# Crystals that contain aluminium: net spin moment per atom and volume per atom

Here are 9 crystals that contain aluminium. Their net spin moment per atom and volume per atom were calculated with PBEsol in VASP 6.6.1. The mean atomic mass column is taken from the formula, not calculated.

```
crystal       structure  net moment per atom (μB)  volume per atom (Å³)  mean atomic mass (u)
Sc2AlFeO6         Fm-3m                       0.1                   9.5                    27
Sc3AlFe2O9         Cmmm                       0.2                   9.6                    28
Al2Co5Cu           P3m1                       0.8                  11.3                    52
MnAl2Ni          P4/mmm                       0.3                  11.9                    42
Al4CoNi2Rh         Fmm2                       0.1                  12.0                    48
Al8Co3Cu3Pt2       Pmm2                       0.1                  12.6                    61
Al5NiW2          P4/mmm                       0.0                  14.3                    70
BaEuAl6Ru4       P6/mmm                       0.6                  18.1                    71
GdAl3Au            I4mm                       1.4                  19.4                    87
```

The volume per atom and the mean atomic mass tend to move together: larger volume per atom, higher mean atomic mass. MnAl2Ni and Al2Co5Cu go against this: MnAl2Ni has the larger volume per atom (11.9 Å³ vs 11.3 Å³), yet its mean atomic mass is lower (42 u vs 52 u).